The table below gives volume per atom and bulk modulus for 10 crystals that contain silver, calculated with SevenNet-l3i5 using SevenNet. Keep in mind that the mean atomic mass is fixed by the formula alone and is not a calculated result.

```
crystal             volume per atom (Å³)  mean atomic mass (u)  bulk modulus (GPa)
Ag3AuSn4 (Cmce)                   23.817                124.43                  63
Ag7AuSn (Imm2)                    18.713                118.97                  86
Ag2Au6Sn (Imm2)                   18.772                168.47                 103
NiAg2Sn (Pmn2_1)                  17.130                 98.29                 104
Ag3Pt (Cu3Au type)                17.268                129.67                 124
CoAg (Cmmm)                       14.526                 83.40                 140
Al2CuAgO4 (P-6m2)                 10.841                 36.17                 157
Co2AgIr (Pmmm)                    13.739                104.49                 164
Ta6AgAu (Pm-3)                    18.149                173.82                 191
AgMo3 (Cmmm)                      16.340                 98.93                 195
```

The highest bulk modulus here is that of AgMo3, 195 GPa, and the lowest is that of Ag3AuSn4, 63 GPa. The bulk modulus and the volume per atom mostly move in opposite directions: a higher bulk modulus usually comes with a smaller volume per atom. Ta6AgAu and CoAg go against this tendency. Ta6AgAu has the higher bulk modulus of the two (191 GPa against 140 GPa), yet its volume per atom (18.149 Å³) is larger than that of CoAg (14.526 Å³).